This table reports calculated mean nearest-neighbour distance and longitudinal speed of sound for 16 crystals that contain phosphorus. All values come from PET-OMAD-S+D3(BJ) calculations performed in UPET 0.3.1.

```
crystal	structure	mean nearest-neighbour distance (Å)	longitudinal speed of sound (km/s)
AsPTe2Se	R3m	2.7103	3.757
In6Sb2As3P	P31m	2.6008	3.837
In4GeP2Te	I-42m	2.5893	3.940
In6SbAs4P	Pm	2.5937	3.959
In6SbAs3P2	P31m	2.5746	4.074
In2AsP	P3m1	2.5464	4.320
Ga4As3P	Amm2	2.3800	4.934
Ga4In4AsP7	Pm	2.3944	5.040
Ga2AsP	P3m1	2.3582	5.184
ZnSiAsP	P-4	2.3009	5.916
Al4As3P	P-43m	2.3923	6.021
Al4As3P	Amm2	2.3944	6.025
AlGa3P4	P-4m2	2.3361	6.156
Al2Ga4P5N	C2	2.1719	6.441
Al3AsP2	Imm2	2.3604	6.790
Al5InP6	P3m1	2.3583	6.859
```

The mean nearest-neighbour distance ranges from 2.1719 Å for Al2Ga4P5N to 2.7103 Å for AsPTe2Se. Crystals with a higher longitudinal speed of sound tend to have a smaller mean nearest-neighbour distance, although the trend is not without exceptions. Al3AsP2 and ZnSiAsP go against this tendency. Al3AsP2 has the higher longitudinal speed of sound of the two (6.790 km/s against 5.916 km/s). Yet its mean nearest-neighbour distance is larger: 2.3604 Å against 2.3009 Å. The tendency is also not borne out by Al4As3P (Amm2) and Ga2AsP. In this case the crystal with the higher longitudinal speed of sound, Al4As3P (Amm2) at 6.025 km/s versus 5.184 km/s, has the larger mean nearest-neighbour distance, 2.3944 Å against 2.3582 Å.

Calculations of this type leave open whether all of these crystals can be made. Several of them exist only on paper.